## Calculated static permittivity, effective electron mass, estimated Vickers hardness and longitudinal speed of sound of crystals that contain germanium

The following 8 crystals that contain germanium are shown with static permittivity, effective electron mass, estimated Vickers hardness and longitudinal speed of sound. The calculations used PBEsol and were run in the unnamed plane-wave code.

| crystal | structure | static relative permittivity | electron mass (mₑ) | estimated Vickers hardness (GPa) | longitudinal speed of sound (km/s) |
|---|---|---|---|---|---|
| Si4GeSnN8 | Pm | 9.85 | 0.434 | 12 | 8.5 |
| Ge2SiN4 | Cc | 11.13 | 0.300 | 17 | 8.5 |
| SiGe4SnN8 | R3m | 16.78 | 0.420 | 24 | 8.4 |
| Ge3N4 | P6_3/m | 10.19 | 0.248 | 12 | 7.5 |
| Ge5SnN8 | I-4 | 14.11 | 0.179 | 13 | 6.8 |
| SiGeSnN4 | Pm | 11.28 | 0.276 | 10 | 6.7 |
| Ge5SnN8 | Pm | 11.86 | 0.217 | 10 | 6.5 |
| Si2GeSn3N8 | Pm | 11.90 | 0.244 | 8 | 6.5 |

The effective electron mass ranges from 0.179 mₑ for Ge5SnN8 (I-4) to 0.434 mₑ for Si4GeSnN8. Most pairs of crystals follow one pattern. The one with the higher longitudinal speed of sound also has the larger effective electron mass. Not every pair fits. For Ge5SnN8 (I-4) the longitudinal speed of sound is 6.8 km/s, for Si2GeSn3N8 it is 6.5 km/s, so Ge5SnN8 (I-4) has the higher longitudinal speed of sound. Its effective electron mass, 0.179 mₑ, is still smaller than that of Si2GeSn3N8, 0.244 mₑ. The mean effective electron mass is 0.335 mₑ for the 5 crystals that contain silicon and 0.215 mₑ for the rest.